## Screening of crystals that contain titanium by formation energy and maximum zone-centre phonon frequency without LO shift

We ran MACE-MPA-0 calculations in MACE for 15 crystals that contain titanium. The table gives the resulting formation energy and maximum zone-centre phonon frequency without LO shift for each of them.

```
crystal            structure  formation energy (eV/atom)  max. phonon at Γ, no LO shift (cm⁻¹)
TiVGe2                P4/mmm                      −0.208                                   266
HfTiWC                 P-6m2                      −0.300                                   481
TiTaAl9W                Fmm2                      −0.312                                   377
ZrTiTa2Si4              Pmm2                      −0.380                                   378
Zr2TiNbSi8              Pmm2                      −0.564                                   449
HfTiSiGe              P2_1/m                      −0.706                                   389
Ti2NiPtGe2               R3m                      −0.721                                   252
HfTi2C3               I4/mmm                      −0.877                                   663
TiC                rock salt                      −0.879                                   461
Ti2GeO6                 C222                      −2.717                                   925
TiNbO4                 P-4m2                      −2.764                                   543
Yb2TiSnO6             P4/mmm                      −2.836                                   794
HfTiNbO6                Imm2                      −3.018                                   620
GdTiO3      cubic perovskite                      −3.196                                   614
Sc2TiSiO7                 Cm                      −3.387                                   924
```

- Sorting the table by formation energy shows that the maximum zone-centre phonon frequency without LO shift mostly goes the other way, so a higher formation energy tends to go with a lower maximum zone-centre phonon frequency without LO shift.
- Compare HfTiWC with Ti2NiPtGe2: the formation energy is higher for HfTiWC (−0.300 eV/atom against −0.721 eV/atom), while the maximum zone-centre phonon frequency without LO shift is higher (481 cm⁻¹ against 252 cm⁻¹).
- The formation energy hardly separates Ti2GeO6 from TiNbO4 (−2.717 eV/atom against −2.764 eV/atom), while the maximum zone-centre phonon frequency without LO shift does, at 925 cm⁻¹ and 543 cm⁻¹.
- Ti2GeO6 stands out with the highest maximum zone-centre phonon frequency without LO shift in the table (925 cm⁻¹), and Ti2NiPtGe2 has the lowest maximum zone-centre phonon frequency without LO shift (252 cm⁻¹).
- Averaged over the 6 crystals that contain oxygen, the maximum zone-centre phonon frequency without LO shift is 737 cm⁻¹. For the others it is 413 cm⁻¹.